Below are 17 point defects in crystals that contain gallium. Their change in volume per atom and distance to the site's neighbours come from r2SCAN+rVV10 calculations carried out in the unnamed plane-wave code.

```
crystal	crystal structure	defect	change in volume (%)	mean distance to neighbours (Å)
Ga7Sb3As4	R3	N-doped, cell of 28 atoms	-4.5	2.0396
Ga2O3	C2/m	25% Ni	-2.1	1.9579
GaHgSbTe	R3m	25% Se	-2.1	2.6735
GaP	zinc blende	Ru-doped, cell of 54 atoms	-0.4	2.2696
Al3Ga4As5P2	R3m	Fe-doped, cell of 42 atoms	-0.1	2.4113
AlGaCu2Se4	I-4	As-doped, cell of 32 atoms	0.0	2.3598
GaCuO2	Pna2_1	Ge-doped, cell of 32 atoms	0.6	1.7798
Al2Ga2As3P	R3m	Ge-doped, cell of 32 atoms	0.6	2.4520
Ga5In2As2P5	R3m	16.7% Se	0.7	2.5443
ScAlGaInO6	R3	Zr-doped, cell of 40 atoms	1.1	2.1304
Ti2GaPt2Sb	I-42d	Sc-doped, cell of 24 atoms	1.2	2.9092
Ga3InTeSe3	P3m1	Sn-doped, cell of 32 atoms	1.4	2.6475
Ga2Ag2TeSe3	Fmm2	Pb-doped, cell of 32 atoms	1.7	2.9724
Al2GaB2N5	R3m	12.5% Si	2.0	1.7682
AlGaIn2O6	R3	Zr-doped, cell of 40 atoms	3.9	2.0884
GaCuSe2	I-42d	25% Tl	4.2	2.6529
Al5GaAs3N3	P3m1	20% Hg	6.1	2.2334
```

The largest change in volume per atom belongs to Al5GaAs3N3 with 20% Hg, at 6.1 %. The smallest belongs to N-doped Ga7Sb3As4, at −4.5 %. No clear link between distance to the site's neighbours and change in volume per atom can be seen in these values.